### Crystals of space group Immm that contain boron: density, lattice parameter a and density of states near the Fermi level

This brief covers 10 crystals of space group Immm that contain boron. The density, lattice parameter a and density of states near the Fermi level in the table come from my PBEsol calculations in the unnamed code.

| crystal | density (g/cm³) | a (Å) | DOS within 0.2 eV of the Fermi level (states/eV per atom) |
|---|---|---|---|
| YCr2B6 | 5.3 | 3.05 | 0.4 |
| WB4 | 8.9 | 2.96 | 0.1 |
| MoB4 | 5.5 | 2.94 | 0.1 |
| LaCr2B6 | 6.1 | 3.07 | 0.4 |
| Fe2MoB4 | 7.4 | 2.96 | 0.5 |
| CrB4 | 4.3 | 2.83 | 0.1 |
| CoW2B2 | 14.8 | 3.16 | 0.5 |
| ThCr2B6 | 8.0 | 3.09 | 0.4 |
| NiW2B2 | 14.7 | 3.18 | 0.3 |
| PdW2B2 | 14.7 | 3.22 | 0.3 |

The lattice parameter a is largest for PdW2B2 and smallest for CrB4, at 3.22 Å and 2.83 Å respectively. On the whole, the lattice parameter a follows the density: a higher density mostly comes with a larger lattice parameter a. WB4 and LaCr2B6 do not fit the tendency. With 8.9 g/cm³ against 6.1 g/cm³, WB4 has the higher density, while its lattice parameter a of 2.96 Å is smaller than the 3.07 Å of LaCr2B6. The 4 crystals that contain tungsten have a mean lattice parameter a of 3.13 Å. The others average 2.99 Å.